This table brings together the mean nearest-neighbour distance, band gap and density of 11 crystals that contain hafnium. The numbers come from calculations with WC in SIESTA. The mean atomic mass in the table is not a calculated result but follows directly from each formula.

| crystal | structure | mean nearest-neighbour distance (Å) | mean atomic mass (u) | band gap (eV) | density (g/cm³) |
|---|---|---|---|---|---|
| HfRuTe | half-Heusler | 2.71 | 135.7 | 0.27 | 11.010 |
| HfTiGe2O8 | I-4m2 | 1.81 | 41.6 | 2.87 | 6.229 |
| HfPt2 | I4/mmm | 2.79 | 189.6 | 0.00 | 18.593 |
| HfTi2N3 | C2/m | 2.11 | 52.7 | 0.00 | 8.581 |
| Sr2ZrHfO6 | Amm2 | 2.18 | 54.1 | 3.44 | 6.425 |
| Hf3Ta5Si8 | Pm | 2.52 | 104.1 | 0.00 | 10.987 |
| HfTaN2 | P-6m2 | 2.21 | 96.9 | 0.00 | 14.683 |
| HfRe2 | P6_3/mmc | 2.73 | 183.6 | 0.00 | 17.940 |
| HfNb3O8 | C222 | 2.01 | 48.8 | 0.00 | 6.615 |
| Zr3HfSi3Ge | Pm | 2.61 | 76.1 | 0.00 | 7.202 |
| HfTiPb2O6 | R3m | 2.09 | 73.7 | 2.49 | 9.341 |

Among these crystals, HfPt2 has the highest density, at 18.593 g/cm³, while HfTiGe2O8 has the lowest density, at 6.229 g/cm³. As a rule, though not without exceptions, a crystal with a higher mean atomic mass in this table also has a higher density. Compare HfRuTe with HfTaN2: the mean atomic mass is higher for HfRuTe (135.7 u against 96.9 u), while the density is lower (11.010 g/cm³ against 14.683 g/cm³). Although the atoms of HfRuTe are heavier than those of HfTaN2, HfRuTe is less dense. This comes down to space: the volume per atom is 20.469 Å³ for HfRuTe and 10.955 Å³ for HfTaN2. The 4 crystals that contain oxygen have a mean density of 7.152 g/cm³, compared with 12.714 g/cm³ for the rest.